Computed surface energy and band gap for a set of films with (11-20) faces

We calculate the surface energy and band gap of 10 films with (11-20) faces with PBE, using VASP 6.6.1, and collect the results in the table below.

| crystal | crystal structure | film | surface energy (J/m²) | band gap (eV) |
|---|---|---|---|---|
| Ni3N(11-20) | P6_322 | 6.9 Å | 1.7 | 0.00 |
| ZrTe(11-20) | NiAs type | 5.6 Å | 0.8 | 0.00 |
| TaNb3N4(11-20) | P-6m2 | 7.4 Å | 2.5 | 0.00 |
| MnCu(11-20) | R-3m | 6.4 Å | 1.5 | 0.00 |
| Cd2AgAuSb2(11-20) | R3m | 7.1 Å | 0.5 | 0.00 |
| MnCdS2(11-20) | R3m | 8.2 Å | 0.4 | 0.60 |
| AlN(11-20) | P6_3/mmc | 6.6 Å | 2.0 | 1.99 |
| Si6SnPb(11-20) | R3m | 8.2 Å | 0.7 | 0.00 |
| Zn2CdO3(11-20) | P3m1 | 5.1 Å | 0.7 | 1.18 |
| Ga2SbP(11-20) | P3m1 | 6.2 Å | 0.4 | 0.41 |

In this table the band gap does not follow the surface energy in any clear way. The mean surface energy is 2.1 J/m² for the 3 crystals that contain nitrogen and 0.7 J/m² for the rest.